Minimum direct gap and volume per atom in crystals of space group Pm that contain nitrogen, calculated values

PBEsol calculations in CP2K 2026.2 supply the minimum direct gap and volume per atom for the 7 crystals of space group Pm that contain nitrogen of this table. No calculation is needed for the mean atomic mass, which the formula fixes.

| crystal | minimum direct gap (eV) | volume per atom (Å³) | mean atomic mass (u) |
|---|---|---|---|
| SiC2N4 | 2.255 | 7.5 | 15.4 |
| Si3Ge3N8 | 3.255 | 11.6 | 29.6 |
| Ge2SiN4 | 2.690 | 12.0 | 32.8 |
| Zr2SiN4 | 1.810 | 14.6 | 38.1 |
| Ge2SnN4 | 0.910 | 14.0 | 45.7 |
| HfGe2N4 | 1.563 | 13.9 | 54.3 |
| Hf2SiN4 | 2.166 | 14.2 | 63.0 |

In most cases, a crystal with a higher mean atomic mass also has a larger volume per atom. HfGe2N4 has a higher mean atomic mass than Zr2SiN4 (54.3 u against 38.1 u). Its volume per atom, at 13.9 Å³, is nevertheless smaller than the 14.6 Å³ of Zr2SiN4.